# Computed substitution energy and gap between filled and empty levels of palladium-doped crystals

We calculate the substitution energy and gap between filled and empty levels of 10 palladium-doped crystals with PBEsol in the unnamed plane-wave code and collect the values in the table below.

| crystal | crystal structure | defect | substitution energy (eV) | gap between filled and empty levels (eV) |
|---|---|---|---|---|
| ZrO2 | P4_2/nmc | Pd-doped, cell of 48 atoms | 10.4 | 1.880 |
| TiO2 | I4_1/amd | Pd-doped, cell of 30 atoms | 9.1 | 1.649 |
| CaF2 | fluorite | Pd-doped, cell of 24 atoms | 9.5 | 1.089 |
| Si3N4 | P31c | Pd-doped, cell of 28 atoms | 7.8 | 0.296 |
| SiC | P6_3mc | Pd-doped, cell of 48 atoms | 4.9 | 0.043 |
| In2O3 | R-3c | Pd-doped, cell of 30 atoms | 3.9 | 0.000 |
| Hf3N4 | I-43d | Pd-doped, cell of 28 atoms | 7.8 | 0.000 |
| Ag2O3 | Fdd2 | Pd-doped, cell of 30 atoms | −0.5 | 0.000 |
| Cu2O | Pn-3m | Pd-doped, cell of 24 atoms | 0.5 | 0.000 |
| Cu3PSe4 | Pmn2_1 | Pd-doped, cell of 32 atoms | 0.4 | 0.000 |

Crystals with a higher substitution energy mostly have a larger gap between filled and empty levels as well. Pd-doped Hf3N4 breaks the pattern relative to Pd-doped SiC. Its substitution energy is higher (7.8 eV against 4.9 eV), and still its gap between filled and empty levels is smaller (0.000 eV against 0.043 eV). The defect energies are for neutral defects, with atoms exchanged with the pure elements.